The table lists elastic constant C13 and transverse speed of sound for 9 crystals that contain zinc, calculated with LDA in CP2K 2026.2.

\begin{tabular}{lrr}
\hline
crystal & C13 (GPa) & transverse speed of sound (km/s) \\
\hline
HgZnTe2 (R3m) & 33.30 & 1.636 \\
ZnHgSeS (R3m) & 49.58 & 1.771 \\
ZnCdTeSe (P3m1) & 35.51 & 1.873 \\
ZnSnTeSe (P4/mmm) & 27.74 & 2.054 \\
ZnSnSb2 (I-42d) & 37.55 & 2.135 \\
ZnGeSb2 (I-42d) & 40.72 & 2.310 \\
Zn2CdSeS2 (I-4m2) & 62.58 & 2.361 \\
ZnGa2SiAs4 (I-42m) & 55.16 & 3.014 \\
ScZnInO4 (R3m) & 105.83 & 3.168 \\
\hline
\end{tabular}

Where the elastic constant C13 is higher, the transverse speed of sound is usually higher too. One case against the tendency is ZnHgSeS versus ZnSnTeSe: elastic constant C13 49.58 GPa against 27.74 GPa, but transverse speed of sound 1.771 km/s against 2.054 km/s, so the transverse speed of sound of ZnHgSeS is lower. Mean elastic constant C13: 32.18 GPa for the 3 crystals that contain tellurium, 58.57 GPa for the others.